Below are the minimum direct gap, ionisation energy and electron affinity of 12 films that contain bromine. None of these values is measured: each was calculated with PBE, using GPAW. The geometries come from an earlier relaxation with PBEsol.

```json
[
  {"crystal": "CsBrF6(11-20)", "crystal structure": "R-3", "film": "11.9 Å", "minimum direct gap (eV)": 3.88, "ionisation energy (eV)": 8.206, "electron affinity (eV)": 4.3},
  {"crystal": "Li2BrCl(11-20)", "crystal structure": "P3m1", "film": "12.0 Å", "minimum direct gap (eV)": 5.32, "ionisation energy (eV)": 7.182, "electron affinity (eV)": 1.9},
  {"crystal": "LiAg2BrCl2(11-20)", "crystal structure": "P3m1", "film": "5.8 Å", "minimum direct gap (eV)": 2.17, "ionisation energy (eV)": 6.355, "electron affinity (eV)": 4.2},
  {"crystal": "NaBr(110)", "crystal structure": "rock salt", "film": "4.2 Å", "minimum direct gap (eV)": 3.91, "ionisation energy (eV)": 6.188, "electron affinity (eV)": 2.3},
  {"crystal": "Cs2TiBr2Cl4(110)", "crystal structure": "Imm2", "film": "18.0 Å", "minimum direct gap (eV)": 1.79, "ionisation energy (eV)": 6.072, "electron affinity (eV)": 4.3},
  {"crystal": "Ag2IBr(11-20)", "crystal structure": "R3m", "film": "6.7 Å", "minimum direct gap (eV)": 1.95, "ionisation energy (eV)": 5.711, "electron affinity (eV)": 3.8},
  {"crystal": "Ge4Br(111)", "crystal structure": "–", "film": "13 Å, H-capped, Br at the surface", "minimum direct gap (eV)": 0.24, "ionisation energy (eV)": 5.405, "electron affinity (eV)": 5.2},
  {"crystal": "KTlBr2(11-20)", "crystal structure": "P-3m1", "film": "6.8 Å", "minimum direct gap (eV)": 2.87, "ionisation energy (eV)": 5.262, "electron affinity (eV)": 2.4},
  {"crystal": "LiCuBr2(100)", "crystal structure": "Pmn2_1", "film": "6.0 Å", "minimum direct gap (eV)": 2.45, "ionisation energy (eV)": 5.238, "electron affinity (eV)": 2.9},
  {"crystal": "Cu2BrCl(010)", "crystal structure": "Pmc2_1", "film": "19.9 Å", "minimum direct gap (eV)": 0.87, "ionisation energy (eV)": 4.999, "electron affinity (eV)": 4.1},
  {"crystal": "RbTiPBr2(11-20)", "crystal structure": "P-6m2", "film": "6.3 Å", "minimum direct gap (eV)": 1.48, "ionisation energy (eV)": 4.401, "electron affinity (eV)": 3.0},
  {"crystal": "SrCaPBr(110)", "crystal structure": "–", "film": "9 Å, Ca at the surface", "minimum direct gap (eV)": 0.63, "ionisation energy (eV)": 3.293, "electron affinity (eV)": 2.7}
]
```

Of the crystals in the table, Li2BrCl(11-20) has the largest minimum direct gap (5.32 eV) and Ge4Br(111) the smallest minimum direct gap (0.24 eV). There is a general tendency for the minimum direct gap to rise with the ionisation energy: a higher ionisation energy mostly goes with a larger minimum direct gap. The trend does not hold everywhere. Compare Cs2TiBr2Cl4(110) and KTlBr2(11-20), with an ionisation energy of 6.072 eV and 5.262 eV respectively. Although Cs2TiBr2Cl4(110) has the higher ionisation energy, its minimum direct gap of 1.79 eV is smaller than the 2.87 eV found for KTlBr2(11-20). The same is true of Ge4Br(111) and RbTiPBr2(11-20). With an ionisation energy of 5.405 eV, Ge4Br(111) sits above RbTiPBr2(11-20) at 4.401 eV, yet the minimum direct gap of Ge4Br(111) (0.24 eV) is smaller than that of RbTiPBr2(11-20) (1.48 eV). Of the crystals in the table, 3 contain lithium. Their mean minimum direct gap is 3.31 eV, whereas that of the rest is 1.96 eV.